Values of Poisson's ratio, transverse speed of sound, Fermi velocity and mean nearest-neighbour distance in a set of crystals that contain palladium

For 10 crystals that contain palladium, the Poisson's ratio, transverse speed of sound, Fermi velocity and mean nearest-neighbour distance were calculated with r2SCAN using the unnamed plane-wave code, and the results are collected below.

| crystal | Poisson's ratio | transverse speed of sound (km/s) | mean Fermi velocity (×10⁵ m/s) | mean nearest-neighbour distance (Å) |
|---|---|---|---|---|
| AlPd (R-3m) | 0.3354 | 2.8 | 10.12 | 2.6230 |
| PdIr3 (Cu3Au type) | 0.3003 | 2.8 | 3.73 | 2.7275 |
| CuPdSn2 (P-3m1) | 0.3467 | 2.0 | 10.67 | 2.6775 |
| CaPd (CsCl type) | 0.3408 | 2.0 | 7.05 | 3.0347 |
| PdPtGe (I-4m2) | 0.3857 | 1.9 | 10.01 | 2.5282 |
| AuPdSnSb (P3m1) | 0.3674 | 1.7 | 8.97 | 2.7701 |
| AgPdSnSb (P3m1) | 0.3661 | 1.6 | 8.61 | 2.7504 |
| AgPdSn2 (P-3m1) | 0.3788 | 1.6 | 10.18 | 2.7548 |
| Au3Pd (Cu3Au type) | 0.4413 | 1.1 | 9.26 | 2.8768 |
| PdSiGe (I-4m2) | 0.4695 | 1.0 | 7.65 | 2.6185 |

In most cases, the higher the transverse speed of sound, the lower the Poisson's ratio. The trend does not hold for PdPtGe and AgPdSnSb, among others: PdPtGe has the higher transverse speed of sound of the two (1.9 km/s against 1.6 km/s) but a higher Poisson's ratio (0.3857 against 0.3661).